Band gaps of crystals of space group P3m1 that contain sulfur

For 9 crystals of space group P3m1 that contain sulfur, we worked out the band gaps. The method was LDA (VWN), and the program was FLEUR MaX-R8.1. The table shows the values. The relaxation of the structures was done beforehand, with r2SCAN. The column with the mean atomic mass needs no calculation. The formula is enough to find it. LDA (VWN) usually gives band gaps that are smaller than measured values. Not all of these crystals may be possible to make. Calculations like these cannot tell. Some exist only on paper.

```
crystal      mean atomic mass (u)  band gap (eV)
Cd3TeSeS                     96.0            0.0
Cd6Te3Se2S                  103.9            0.0
Hg6Te3Se2S                  148.0            0.0
Cd2HgS3                      86.9            0.2
MgPb2Se2S                   104.8            0.3
Zn2Pb2SeS3                   90.0            0.6
Zn3HgS4                      65.6            0.7
Zn3Cd3Se2S4                  68.3            0.9
Zn2Cd2SeS3                   66.3            0.9
```

Of the crystals in the table, 4 contain zinc. On average, their band gap is 0.8 eV. For the remaining ones it is 0.1 eV. Crystals with a higher mean atomic mass mostly have a smaller band gap. This is a trend, not a strict rule. The trend does not hold for MgPb2Se2S and Cd3TeSeS. MgPb2Se2S has a mean atomic mass of 104.8 u and Cd3TeSeS one of 96.0 u. Still, the band gap of MgPb2Se2S is larger: 0.3 eV against 0.0 eV.